**Calculated ionisation energy and band gap of films with (110) faces**

Calculations with PW91, carried out in GPAW 26.7.0, provide the ionisation energy and band gap of the 6 films with (110) faces listed in the table below. Prior to these calculations, the crystal structures were relaxed with r2SCAN.

| crystal | crystal structure | film | ionisation energy (eV) | band gap (eV) |
|---|---|---|---|---|
| SiGeO4(110) | C222_1 | 14.9 Å | 8.031 | 4.35 |
| TiO2(110) | rutile | 13.0 Å | 7.398 | 2.13 |
| SrCaOsH6(110) | F-43m | 5.2 Å | 3.871 | 1.99 |
| CdGeAs2(110) | I-42d | 8.6 Å | 4.947 | 0.65 |
| AlSb(110) | zinc blende | 11.0 Å | 4.731 | 0.64 |
| ZrGeTe4(110) | Cmc2_1 | 11.6 Å | 4.580 | 0.46 |

As a general tendency, rather than a rule, the crystals with a larger band gap are also those with a higher ionisation energy. The tendency does not hold for SrCaOsH6(110) and AlSb(110). The band gap is 1.99 eV for SrCaOsH6(110) and 0.64 eV for AlSb(110), but the ionisation energy of SrCaOsH6(110), 3.871 eV, is lower than the 4.731 eV of AlSb(110). The largest band gap in the table belongs to SiGeO4(110), at 4.35 eV, while the smallest is that of ZrGeTe4(110), at 0.46 eV.